# Crystals of two elements: effective electron mass, elastic constant C12, effective hole mass and mean nearest-neighbour distance

Calculations with PBEsol+D3(BJ), run in SIESTA 5.4.2, supplied the effective electron mass, elastic constant C12, effective hole mass and mean nearest-neighbour distance of the 8 crystals of two elements collected in the table below.

\begin{tabular}{lrrrrr}
\hline
crystal & structure & electron mass (mₑ) & C12 (GPa) & hole mass (mₑ) & mean nearest-neighbour distance (Å) \\
\hline
SiC & P6\_3mc & 0.49 & 117.5 & 0.63 & 1.8832 \\
Cu2O & Pn-3m & 0.91 & 142.9 & 0.32 & 1.8164 \\
MgO & rock salt & 0.34 & 81.6 & 0.85 & 2.1008 \\
MgS & rock salt & 0.32 & 34.0 & 0.48 & 2.5719 \\
Cu2Se & Pn-3m & 0.28 & 62.1 & 0.66 & 2.2188 \\
Cu2S & Pn-3m & 0.20 & 85.2 & 0.43 & 2.0880 \\
InP & zinc blende & 0.06 & 55.8 & 0.13 & 2.5380 \\
GaAs & wurtzite & 0.04 & 47.8 & 0.09 & 2.4427 \\
\hline
\end{tabular}

Broadly speaking, a larger mean nearest-neighbour distance goes hand in hand with a lower elastic constant C12 in this table. The comparison between InP and GaAs breaks the pattern. The mean nearest-neighbour distance is 2.5380 Å for InP and 2.4427 Å for GaAs, but the elastic constant C12 of InP, 55.8 GPa, is higher than the 47.8 GPa found for GaAs. The elastic constant C12 spans a range from 34.0 GPa for MgS up to 142.9 GPa for Cu2O. The series Cu2O 142.9 GPa, Cu2S 85.2 GPa, Cu2Se 62.1 GPa shows how the elastic constant C12 decreases step by step as one element is swapped for its heavier group neighbours.